Computed mean nearest-neighbour distances, crystals of space group Pm

Calculations with PBEsol in VASP gave the mean nearest-neighbour distances shown below for 19 crystals of space group Pm. The mean atomic mass is given for reference. It comes from the formula, not from the calculations.

```
crystal        mean atomic mass (u)  mean nearest-neighbour distance (Å)
ScSbTe2S                      90.80                               2.7084
GeSnPb2Se2S2                 103.48                               2.6779
SiGeSnPb                     106.66                               2.5608
Sc2V2AlGaAs2                  54.79                               2.5599
Ti3PdSi2Ge2                   56.43                               2.5446
ZrTaSi2                       82.09                               2.5329
Ga3In3As4P2                   76.27                               2.4539
Hf2NiPt5Si8                  100.98                               2.4447
HfTi2NiSi4                    55.66                               2.4169
Pd3IrSi4                      77.98                               2.4127
NiPd3Ru2Si3                   73.82                               2.3473
Ni6PdIrSi8                    54.72                               2.2940
In2B2AsP3                     52.39                               2.1444
MgZnSn2O6                     42.31                               2.0350
Ni3PdB2                       50.69                               2.0346
AlIn3N4                       53.43                               2.0205
Sc2Zn2AlGaO8                  31.81                               1.9378
ScAl4Ga2InO12                 29.96                               1.8662
Si5PbN8                       32.83                               1.7646
```

Crystals with a larger mean nearest-neighbour distance mostly have a higher mean atomic mass as well. One exception is Sc2V2AlGaAs2 against Pd3IrSi4: Sc2V2AlGaAs2 has the larger mean nearest-neighbour distance (2.5599 Å against 2.4127 Å), yet its mean atomic mass is lower (54.79 u against 77.98 u).